**Formation energy, mean nearest-neighbour distance and density across crystals of three elements**

This screening covered 7 crystals of three elements. Their formation energy, mean nearest-neighbour distance and density were computed with LDA in SIESTA and are collected in the table. The mean atomic mass is not a calculated result. It follows directly from the chemical formula.

```json
[
  {"crystal": "TiPtGe", "structure": "half-Heusler", "formation energy (eV/atom)": -0.874, "mean atomic mass (u)": 105.19, "mean nearest-neighbour distance (Å)": 2.5500, "density (g/cm³)": 10.264},
  {"crystal": "Cu3AgI4", "structure": "P-43m", "formation energy (eV/atom)": -0.338, "mean atomic mass (u)": 100.76, "mean nearest-neighbour distance (Å)": 2.5979, "density (g/cm³)": 6.068},
  {"crystal": "Sr4S3O", "structure": "Pm-3m", "formation energy (eV/atom)": -2.498, "mean atomic mass (u)": 57.83, "mean nearest-neighbour distance (Å)": 2.8840, "density (g/cm³)": 4.003},
  {"crystal": "Ca4As2S", "structure": "P3m1", "formation energy (eV/atom)": -1.107, "mean atomic mass (u)": 48.89, "mean nearest-neighbour distance (Å)": 2.6949, "density (g/cm³)": 2.399},
  {"crystal": "MnRhS4", "structure": "P2_1/c", "formation energy (eV/atom)": -0.928, "mean atomic mass (u)": 47.68, "mean nearest-neighbour distance (Å)": 2.2245, "density (g/cm³)": 5.796},
  {"crystal": "RbMgF3", "structure": "cubic perovskite", "formation energy (eV/atom)": -3.768, "mean atomic mass (u)": 33.35, "mean nearest-neighbour distance (Å)": 2.1556, "density (g/cm³)": 4.388},
  {"crystal": "Sc2AlN3", "structure": "C2/m", "formation energy (eV/atom)": -2.218, "mean atomic mass (u)": 26.49, "mean nearest-neighbour distance (Å)": 2.1080, "density (g/cm³)": 4.348}
]
```

Of all the crystals in the table, Sr4S3O has the largest mean nearest-neighbour distance (2.8840 Å) and Sc2AlN3 has the smallest mean nearest-neighbour distance (2.1080 Å). There is a general trend for the mean atomic mass and the mean nearest-neighbour distance to rise together, although it does not hold for every crystal. TiPtGe goes against the trend when set beside Sr4S3O. Its mean atomic mass is higher, 105.19 u against 57.83 u, while its mean nearest-neighbour distance is smaller, 2.5500 Å against 2.8840 Å.